The table below lists the net spin moment per atom and density of states near the Fermi level of 16 crystals that contain nickel, all of which I calculated with LAK in VASP. The atomic positions and cell shapes come from a relaxation that I had done before with PBEsol.

```
crystal       structure  net moment per atom (μB)  DOS within 0.2 eV of the Fermi level (states/eV per atom)
LuScNiO4           I4mm                      0.27                                                      0.087
Fe2CoNi2Pt3        Pmmm                      1.40                                                      0.336
NaNiTe2            C2/c                      0.18                                                      0.340
MnNi3        Cu3Au type                      1.39                                                      0.364
MnFeNi3Pd3         Pmm2                      1.30                                                      0.436
Co2Ni2SiGe         P3m1                      0.42                                                      0.450
Fe2Ni2PdPt3        Pmmm                      1.28                                                      0.516
Fe2Ni2Pd3Pt        Amm2                      1.22                                                      0.537
CoNiCu2            R-3m                      0.63                                                      0.544
FeNi2            I4/mmm                      1.41                                                      0.570
FeCo2Ni          P4/mmm                      1.79                                                      0.625
FeNi3            I4/mmm                      1.30                                                      0.745
CoNiW2           P4/mmm                      0.50                                                      0.746
FeNi6Pt          P4/mmm                      1.02                                                      0.864
Co2NiRu            P3m1                      1.33                                                      0.882
Ni5Pd2Pt         P4/mmm                      0.69                                                      1.037
```

At the top of the range for density of states near the Fermi level is Ni5Pd2Pt with 1.037 states/eV per atom, and at the bottom is LuScNiO4 with 0.087 states/eV per atom. As far as this table shows, the density of states near the Fermi level does not follow the net spin moment per atom in any obvious way.